## Results for crystals of three elements: onset of strong absorption and median optical transition energy

The calculations used r2SCAN (shifted to the G0W0@r2SCAN gap) as implemented in VASP. They were carried out for 7 crystals of three elements. The table gives the resulting onset of strong absorption and median optical transition energy.

| crystal | structure | onset of absorption above 10 per μm (eV) | median optical transition energy (eV) |
|---|---|---|---|
| Mg2AsP7 | P1 | 2.78 | 5.327 |
| NaCdF3 | cubic perovskite | 8.09 | 15.685 |
| HfPbO3 | cubic perovskite | 3.92 | 6.978 |
| MgGeP2 | I-42d | 3.00 | 5.237 |
| Si5SnN8 | Pm | 6.16 | 11.636 |
| MgAs2P2 | P2_1/c | 2.34 | 4.873 |
| MgAs3P | Pc | 2.20 | 4.582 |

Where the median optical transition energy is higher, the onset of strong absorption is mostly higher too. An exception appears with Mg2AsP7 and MgGeP2. With 5.327 eV, Mg2AsP7 has the higher median optical transition energy, while MgGeP2 has 5.237 eV. The onset of strong absorption of Mg2AsP7, 2.78 eV, is lower than the 3.00 eV of MgGeP2.